**Crystals of two elements: calculated minimum direct gap, volume per atom and density**

Using VASP 6.6.1 at the PBE+U level, the minimum direct gap, volume per atom and density were computed for 7 crystals of two elements, and the table below reports them. The mean atomic mass is not a calculated result. It follows directly from the chemical formula.

```
crystal,structure,minimum direct gap (eV),mean atomic mass (u),volume per atom (Å³),density (g/cm³)
SiO2,P4_2/mnm,5.0,20.03,8.0,4.1
SnO2,P4_2/nmc,0.8,50.24,11.9,7.0
V2O5,R-3m,2.3,25.98,17.7,2.4
ZrO2,P4_2/nmc,4.1,41.07,11.6,5.9
Ta2O5,C2/m,3.3,63.13,18.4,5.7
ZnO,wurtzite,1.4,40.69,11.7,5.8
HfO2,P4_2/nmc,4.8,70.16,11.2,10.4
```

The largest volume per atom in this set belongs to Ta2O5 (18.4 Å³), and the smallest volume per atom belongs to SiO2 (8.0 Å³). For most pairs of crystals in the table, the one whose volume per atom is larger has the smaller minimum direct gap. A counterexample appears with Ta2O5 and SnO2: with 18.4 Å³ against 11.9 Å³, Ta2O5 has the larger volume per atom, and still its minimum direct gap is larger, at 3.3 eV compared with 0.8 eV.